For 10 films that contain copper I calculated the work function and density of states near the Fermi level with PBEsol, using VASP, and the following table sets out the results.

| crystal | crystal structure | film | work function (eV) | DOS within 0.2 eV of the Fermi level (states/eV per atom) |
|---|---|---|---|---|
| Zr2Hf2CuAu(100) | C2/m | 11.2 Å | 4.01 | 1.419 |
| NiCu2Pt(110) | Pmm2 | 4.2 Å | 5.34 | 1.415 |
| Al2Ni3Cu4(010) | – | 11 Å, Al at the surface | 4.68 | 0.538 |
| Al2CoCu(110) | P4/mmm | 8.0 Å | 4.77 | 0.537 |
| Cu3Sn2Pb3(0001) | – | 11 Å, Cu at the surface | 4.50 | 0.525 |
| AlGaCuIr(110) | – | 8 Å, Ga at the surface | 4.81 | 0.447 |
| Al4Cu5Ir(010) | C2/m | 8.0 Å | 4.75 | 0.436 |
| CuPd(0001) | – | 8 Å, Pd at the surface | 5.37 | 0.414 |
| In6CuAg(110) | C2/m | 7.8 Å | 4.10 | 0.414 |
| Al5Cu2(110) | – | 10 Å, Cu at the surface | 4.34 | 0.327 |

I can make out no clear relation between density of states near the Fermi level and work function in this table. Zr2Hf2CuAu(100) and NiCu2Pt(110) have nearly the same density of states near the Fermi level (1.419 states/eV per atom and 1.415 states/eV per atom), but their work function differs clearly: 4.01 eV against 5.34 eV. If we sort the table by work function, Zr2Hf2CuAu(100) comes at one end with 4.01 eV and CuPd(0001) at the other with 5.37 eV.